### Mean nearest-neighbour distance, electron affinity and energy above the bulk for a set of sheets that contain sulfur

The table lists the mean nearest-neighbour distance, electron affinity and energy above the bulk of 6 sheets that contain sulfur, calculated with vdW-DF-C09 in SIESTA.

| crystal | form | mean nearest-neighbour distance (Å) | electron affinity (eV) | energy above the bulk (J/m²) |
|---|---|---|---|---|
| Al2Ge2S5 | single layer | 2.522 | 5.36 | 0.4 |
| InS | 4 layers | 2.548 | 4.80 | 0.4 |
| GaS | 3 layers | 2.361 | 3.77 | 0.4 |
| Sn3Se2S4 | 2 layers | 2.632 | 5.47 | 0.4 |
| ZrHf2S6 | single layer | 2.537 | 5.27 | 0.5 |
| GeS | 2 layers | 2.453 | 3.60 | 0.7 |

The electron affinity is largest for Sn3Se2S4 and smallest for GeS, at 5.47 eV and 3.60 eV. A larger electron affinity tends to go with a larger mean nearest-neighbour distance. Al2Ge2S5 and InS run against this: Al2Ge2S5 has the larger electron affinity (5.36 eV against 4.80 eV), yet its mean nearest-neighbour distance is smaller (2.522 Å against 2.548 Å).